# Maximum shift of a host atom and outward shift of the neighbours of point defects in crystals that contain oxygen

For 12 point defects in crystals that contain oxygen we calculated the maximum shift of a host atom and outward shift of the neighbours with rigid-ion Morse in LAMMPS, and the results are gathered in the table below.

```
crystal    crystal structure                                                                          defect  max. shift of a host atom (Å)  mean outward shift of neighbours (Å)
MgNi4O5                 R-3m                               Mg-on-Ni antisite (site 2 of 2), cell of 40 atoms                           0.01                                  0.01
MgCoO2                Pmn2_1                                             Co-on-Mg antisite, cell of 32 atoms                           0.01                                 -0.01
ZnCoO2                 P-4m2                                             Co-on-Zn antisite, cell of 32 atoms                           0.02                                  0.02
MgZn3O4                Pm-3m                                             Mg-on-Zn antisite, cell of 32 atoms                           0.02                                  0.01
Mg3Zn5O8                P3m1                               Zn-on-Mg antisite (site 2 of 3), cell of 48 atoms                           0.02                                 -0.02
MgZnO2                 P-4m2                                             Mg-on-Zn antisite, cell of 64 atoms                           0.02                                  0.02
MgMnO2                  C2/m                                             Mn-on-Mg antisite, cell of 32 atoms                           0.04                                  0.04
Mn2NiO3                P-3m1                                             Mn-on-Ni antisite, cell of 48 atoms                           0.04                                  0.04
BaSrO2                  C2/m  Sr-on-Ba antisite, −3.6% biaxial strain in the (11-20) plane, cell of 36 atoms                           0.08                                 -0.08
ZrTi3O8                 Cmmm                               Zr-on-Ti antisite (site 2 of 2), cell of 24 atoms                           0.10                                  0.09
SiGe2SnO8               Pmmm                               Sn-on-Ge antisite (site 2 of 2), cell of 36 atoms                           0.12                                  0.09
GeSnO4                Pmn2_1                                             Sn-on-Ge antisite, cell of 24 atoms                           0.12                                  0.10
```

The Sn-on-Ge antisite in GeSnO4 shows the largest outward shift of the neighbours in this set, 0.10 Å, and the Sr-on-Ba antisite in BaSrO2 the smallest, -0.08 Å. Sorting the table by outward shift of the neighbours shows the maximum shift of a host atom mostly rising with it, so crystals with a larger outward shift of the neighbours usually have a larger maximum shift of a host atom. The Co-on-Zn antisite in ZnCoO2 and the Sr-on-Ba antisite in BaSrO2 break the pattern: the Co-on-Zn antisite in ZnCoO2 has the larger outward shift of the neighbours of the two (0.02 Å versus -0.08 Å), and still its maximum shift of a host atom (0.02 Å) is smaller than that of the Sr-on-Ba antisite in BaSrO2 (0.08 Å).